Computed formation energy, band gap and lattice parameter c of selected crystals of space group R-3m that contain selenium

Table contents: formation energy, band gap and lattice parameter c of 7 crystals of space group R-3m that contain selenium, from LDA calculations performed with GPAW 26.7.0.

| crystal | formation energy (eV/atom) | band gap (eV) | c (Å) |
|---|---|---|---|
| TaSe2 | -0.818 | 0.0 | 18.866 |
| MgCdSe2 | -0.854 | 0.5 | 18.960 |
| Zn2TeSe | -0.266 | 0.0 | 19.083 |
| CdSnSe2 | -0.437 | 0.0 | 19.642 |
| RbScSe2 | -1.656 | 1.1 | 23.059 |
| RbLaSe2 | -1.804 | 2.1 | 23.103 |
| GaSe | -0.547 | 0.6 | 23.416 |

The highest formation energy is found for Zn2TeSe, the lowest formation energy for RbLaSe2. In most cases the band gap is smaller where the formation energy is higher. Compared with TaSe2, GaSe has a higher formation energy (-0.547 eV/atom against -0.818 eV/atom), while its band gap is larger (0.6 eV against 0.0 eV).